**Computed density and Drude plasma energy for crystals that contain palladium**

The table lists the density and Drude plasma energy of 8 crystals that contain palladium, all calculated with PBEsol in VASP 6.6.1.

```
crystal             density (g/cm³)  Drude plasma energy (eV)
Li2PdH2 (I4/mmm)              4.255                     3.374
BaPd2Bi2 (P4/mmm)             9.581                     4.289
Al3Pd2 (P-3m1)                6.183                     5.868
FePd3 (P4/mmm)               11.207                     6.508
Co3Pd (Cu3Au type)           10.179                     6.675
Co2NiPd (Cmmm)               10.122                     6.709
PdPt3 (I4/mmm)               19.330                     6.958
PdRu3 (Cu3Au type)           12.520                     8.475
```

At 19.330 g/cm³, the density of PdPt3 is the highest in the set. That of Li2PdH2, 4.255 g/cm³, is the lowest. Taken over the whole table, a higher density is mostly found together with a higher Drude plasma energy. The tendency does not hold for Co2NiPd and FePd3. Of the two, Co2NiPd has the higher Drude plasma energy (6.709 eV against 6.508 eV), while its density is lower: 10.122 g/cm³ against 11.207 g/cm³.